### Results for point defects in crystals that contain selenium: distance to the site's neighbours, maximum gap near the Fermi level and change in volume per atom

I computed the distance to the site's neighbours, maximum gap near the Fermi level and change in volume per atom for 8 point defects in crystals that contain selenium with PBEsol, using the unnamed plane-wave code, and collect the results in the following table.

```
crystal      crystal structure                      defect  mean distance to neighbours (Å)  max. gap near the Fermi level (eV)  change in volume (%)
Zn5TeSe4                 I-4m2                      20% Sb                             2.97                               0.206                 8.148
ZnCd5Hg2Se8                 Cm                     6.25% I                             3.02                               0.241                 2.628
CdCu2SnSe4               I-42m  Al-doped, cell of 32 atoms                             2.42                               0.292                −1.761
CdSe                  wurtzite  Sb-doped, cell of 36 atoms                             2.83                               0.559                 1.613
Zn3CdSeS3                   Cm                     16.7% P                             2.41                               0.684                −0.030
InAgSe2O8                 C2/m   F-doped, cell of 48 atoms                             1.99                               0.833                −0.790
Ga2Se3                  I4_1md  Sb-doped, cell of 40 atoms                             2.63                               1.003                 1.173
BeSe               zinc blende                     12.5% I                             2.60                               1.617                 4.284
```

Crystals with a larger change in volume per atom mostly have a larger distance to the site's neighbours as well. One counterexample is BeSe with 12.5% I compared with Sb-doped CdSe. Its change in volume per atom is larger (4.284 % versus 1.613 %), while its distance to the site's neighbours is smaller (2.60 Å versus 2.83 Å). I find the largest change in volume per atom for Zn5TeSe4 with 20% Sb (8.148 %) and the smallest for Al-doped CdCu2SnSe4 (−1.761 %). Split into two groups, the table gives a mean change in volume per atom of 3.582 % for the 3 crystals that contain zinc and 0.904 % for all others.